### Calculated formation energy, volume per atom and density of crystals of space group R3m

We calculate the formation energy, volume per atom and density of 8 crystals of space group R3m with PBE, using the unnamed plane-wave code, and collect the results in the table below. You do not need a calculation for the mean atomic mass, since the formula already gives it.

| crystal | formation energy (eV/atom) | volume per atom (Å³) | density (g/cm³) | mean atomic mass (u) |
|---|---|---|---|---|
| HfTi4Al2N7 | -1.4985 | 9.63 | 6.43 | 37 |
| YSc2In2N5 | -0.9225 | 12.74 | 6.24 | 48 |
| LiAgO | -0.8101 | 12.29 | 5.89 | 44 |
| GaInAsP | -0.2990 | 25.09 | 4.81 | 73 |
| CuPdSi2Ge2 | -0.0041 | 16.94 | 6.07 | 62 |
| ZnRuBiP | 0.0667 | 20.13 | 8.38 | 102 |
| InB3Sb2P2 | 0.2173 | 18.48 | 5.09 | 57 |
| Si4Ge2SnC3 | 0.4112 | 15.73 | 4.35 | 41 |

GaInAsP has the largest volume per atom in the table, 25.09 Å³, and HfTi4Al2N7 has the smallest, 9.63 Å³. In general, a larger volume per atom goes with a higher mean atomic mass in this table. GaInAsP and ZnRuBiP go against the tendency. The volume per atom of GaInAsP is larger (25.09 Å³, compared with 20.13 Å³), and still its mean atomic mass is lower: 73 u compared with 102 u. The 3 crystals that contain phosphorus have a mean volume per atom of 21.23 Å³. The others average 13.47 Å³. The densities here are likely slightly too low, since PBE usually gives volumes slightly above experiment.